### Change in volume per atom and substitution energy, computed for point defects in crystals that contain gallium

This table contains 8 point defects in crystals that contain gallium with their change in volume per atom and substitution energy, calculated with PBEsol in the unnamed code.

```
crystal     crystal structure                      defect  change in volume (%)  substitution energy (eV)
AlGa2In3P6                 C2  Cd-doped, cell of 36 atoms                  −0.2                       1.0
AlGaIn4P6                  Cm  Mg-doped, cell of 48 atoms                  −0.3                       0.2
GaCuTe2                 I-42d  Ge-doped, cell of 32 atoms                   0.8                       1.2
Nb2GaC               P6_3/mmc  Zn-doped, cell of 32 atoms                   0.0                       0.7
Mg2GaCuSe4              I-42m  As-doped, cell of 40 atoms                   0.2                       2.0
Zr3Nb2Ga3            P6_3/mcm  Zn-doped, cell of 32 atoms                  −0.2                       1.1
AlGa2SbAs2               P3m1  Sn-doped, cell of 24 atoms                   2.8                       1.1
YGaO3                    Pnma  Al-doped, cell of 40 atoms                  −0.9                      −3.0
```

Change in volume per atom and substitution energy tend to rise together across the table. Sn-doped AlGa2SbAs2 departs from the tendency relative to As-doped Mg2GaCuSe4: change in volume per atom 2.8 % against 0.2 %, substitution energy 1.1 eV against 2.0 eV. Its substitution energy is thus lower although its change in volume per atom is larger. Among the crystals listed, change in volume per atom is largest for Sn-doped AlGa2SbAs2 and smallest for Al-doped YGaO3, with 2.8 % and −0.9 % respectively. Each defect is neutral, and its energy is computed for atoms exchanged with the pure elements.